**Computed density and volume per atom, crystals that contain scandium**

The data set covers 13 crystals that contain scandium. Their density and volume per atom are computed values, from PET-OMat-S calculations run in UPET 0.3.1.

```
crystal,density (g/cm³),volume per atom (Å³)
ScTaRu2 (Heusler),11.029,16.112
ScHfCo2 (Heusler),9.140,15.502
ScTaH2 (Pmmm),8.261,11.454
ScHg2Se3F (P-6m2),7.961,20.921
ScAlIn2N4 (Pmm2),6.404,11.591
Lu3Sc5Te (P-62m),6.238,25.949
Sc2GaInN4 (Cm),5.921,11.585
Sc3InN4 (P4/mmm),5.320,11.927
YSc3AlInN6 (Pmm2),5.215,11.930
Sc4Te3 (R-3m),5.109,26.122
YSc4GaN6 (P4mm),4.879,11.983
Sc5Al2InN8 (I-4m2),3.819,13.741
MgScGaC2 (P-4m2),3.658,14.801
```

The values of volume per atom span from 11.454 Å³ (ScTaH2) up to 26.122 Å³ (Sc4Te3). The volume per atom of a crystal here gives little indication of its density. Density equals the mean atomic mass divided by the volume per atom. With the mass in u and the volume in Å³, multiplying by 1.6605 gives g/cm³. Averaged over the 6 entries that contain nitrogen, the volume per atom is 12.126 Å³, compared with 18.694 Å³ for the rest.